**Computed transverse speed of sound, shear modulus and mean nearest-neighbour distance of crystals of two elements**

For 9 crystals of two elements, I calculated the transverse speed of sound, shear modulus and mean nearest-neighbour distance with PBE+D3(BJ), using Quantum ESPRESSO. The values are collected below.

```
crystal  structure  transverse speed of sound (km/s)  shear modulus (GPa)  mean nearest-neighbour distance (Å)
TeSe11          C2                               1.9                19.17                                 2.46
SrCl2     fluorite                               2.1                14.47                                 3.01
P2Se3         R-3m                               2.6                33.43                                 2.55
CaCl2     fluorite                               2.4                14.60                                 2.88
AlN       wurtzite                               6.1               122.27                                 1.89
ZnO       P4_2/mnm                               2.4                31.02                                 1.95
LuS      rock salt                               2.3                50.77                                 2.65
CdO      rock salt                               2.4                47.37                                 2.37
BaCl2         Pnma                               1.8                12.50                                 3.10
```

The shear modulus and the transverse speed of sound broadly rise together. Crystals with a higher shear modulus mostly also have a higher transverse speed of sound. One departure from the trend: LuS has a higher shear modulus than P2Se3 (50.77 GPa versus 33.43 GPa), while its transverse speed of sound is lower (2.3 km/s versus 2.6 km/s). The highest transverse speed of sound in the table belongs to AlN (6.1 km/s), and the lowest to BaCl2 (1.8 km/s).